Calculated elastic constant C44 and shear modulus for crystals that contain titanium

The following data cover 14 crystals that contain titanium. For each, the table gives the elastic constant C44 and shear modulus, calculated with LDA in CP2K.

```
crystal,structure,C44 (GPa),shear modulus (GPa)
TiSnSe4,P3m1,6.42,18.6
TiAsCl,P3m1,14.60,26.5
TiMoSeS3,P3m1,10.37,27.0
ZrTiSe4,P-3m1,16.32,27.7
ZrTiSe2S2,P-3m1,16.91,30.9
ZrTiPTe2,R3m,23.59,33.8
Ti2SeS3,P3m1,21.23,35.7
PbTiO3,P4mm,62.59,58.8
TiSiC2,P-4m2,51.63,62.1
MgTiO3,R-3,85.74,94.3
TiNiGe,half-Heusler,105.11,96.3
ZrTiCo2As2,P-4m2,92.65,97.0
TiC,rock salt,186.66,203.0
TiB2,P6/mmm,289.70,284.2
```

The highest shear modulus in the table belongs to TiB2 (284.2 GPa). The lowest shear modulus belongs to TiSnSe4 (18.6 GPa). The elastic constant C44 and the shear modulus tend to go together here. Where the elastic constant C44 is higher, the shear modulus is mostly higher as well. Compare TiAsCl with TiMoSeS3: the elastic constant C44 of TiAsCl is higher (14.60 GPa against 10.37 GPa), while its shear modulus is lower (26.5 GPa against 27.0 GPa). This runs against the tendency. For the 5 crystals that contain selenium, the mean shear modulus comes to 28.0 GPa. The remaining crystals give a mean of 106.2 GPa.